We report the band gap and effective electron mass of 6 single layers. Every value results from a calculation with LDA in Quantum ESPRESSO 7.5. The crystal structures come from a prior relaxation with PBEsol.

| crystal | band gap (eV) | electron mass (mₑ) |
|---|---|---|
| ZnPbCl6 | 1.69 | 1.298 |
| SnTe | 0.53 | 0.072 |
| B6Se2C3S | 0.86 | 0.474 |
| B2CS | 1.29 | 0.461 |
| B2SeC | 0.47 | 0.424 |
| B6SeC3S2 | 1.12 | 0.476 |

The effective electron mass and the band gap follow a common trend: where the effective electron mass is larger, the band gap is usually larger too. The trend does not hold for B6Se2C3S and B2CS. Although the effective electron mass of B6Se2C3S is larger (0.474 mₑ against 0.461 mₑ), its band gap is smaller (0.86 eV against 1.29 eV). ZnPbCl6 has the largest effective electron mass in the table (1.298 mₑ), and SnTe has the smallest effective electron mass (0.072 mₑ).